The table holds 13 crystals of space group I4/mmm. It lists their shear modulus, elastic constant C33 and maximum zone-centre phonon frequency without LO shift. UPET was used to compute these with PET-OMAD-S.

```
crystal  shear modulus (GPa)  C33 (GPa)  max. phonon at Γ, no LO shift (cm⁻¹)
LaNi2P2                67.45      129.4                                307.52
Li4AsI                 12.57       82.3                                339.29
ScCu2                  46.88      178.9                                265.77
LuAg2                  34.70      146.8                                136.68
Ta2PtRu                85.37      408.6                                202.23
HfPt2                  57.85      304.9                                155.08
SrRh2P2                36.64       83.9                                363.79
ZrH2                   22.70      135.3                               1250.41
VAl3                   91.28      247.5                                380.00
Ba2HgH6                20.85       45.5                               1395.32
VSi2                  125.13      398.0                                411.99
TaSi2                 105.27      339.8                                334.11
Al2Os                 118.80      304.7                                446.94
```

Crystals with a higher elastic constant C33 mostly have a higher shear modulus as well. This is a tendency, not a strict rule. An exception: Ta2PtRu has an elastic constant C33 of 408.6 GPa, above the 304.7 GPa of Al2Os. Its shear modulus, 85.37 GPa, is lower than the 118.80 GPa of Al2Os. ScCu2 and LaNi2P2 are also an exception. ScCu2 has the higher elastic constant C33, with 178.9 GPa against 129.4 GPa. Yet its shear modulus is lower, with 46.88 GPa against 67.45 GPa. VSi2 has the highest shear modulus in the table, at 125.13 GPa. Li4AsI has the lowest, at 12.57 GPa.